### Films with (10-10) faces: calculated band gap, ionisation energy, electron affinity and surface energy

Calculations with PBEsol in GPAW 26.7.0 have given us the band gap, ionisation energy, electron affinity and surface energy of 8 films with (10-10) faces, which are set out in the table below.

```
crystal               crystal structure    film  band gap (eV)  ionisation energy (eV)  electron affinity (eV)  surface energy (J/m²)
ZnO(10-10)                     wurtzite   5.6 Å          1.277                   5.894                   4.617                   0.94
Cd3Hg3TeSe2S3(10-10)               P31m  12.8 Å          0.781                   5.544                   4.763                   0.24
Cs5RbCl6(10-10)                   P-3m1  12.6 Å          3.290                   5.368                   2.078                   0.28
PbSnS2(10-10)                      R-3m   7.1 Å          0.707                   4.974                   4.267                   0.34
Sn2PbSe2S(10-10)                  P-3m1   7.3 Å          0.445                   4.915                   4.470                   0.39
Zn6As3BrCl2(10-10)                 P31m  12.3 Å          0.620                   4.875                   4.255                   0.21
InSb(10-10)                    wurtzite   8.0 Å          0.672                   4.613                   3.942                   0.38
Li3P(10-10)                    P6_3/mmc   7.3 Å          0.474                   3.755                   3.281                   1.39
```

The highest ionisation energy in the table belongs to ZnO(10-10) (5.894 eV), and the lowest to Li3P(10-10) (3.755 eV). There is a general tendency for the band gap to be larger where the ionisation energy is higher, even if not every crystal follows it. This tendency does not hold everywhere. Sn2PbSe2S(10-10) has a higher ionisation energy than InSb(10-10) (4.915 eV against 4.613 eV), yet its band gap of 0.445 eV is smaller than the 0.672 eV of InSb(10-10).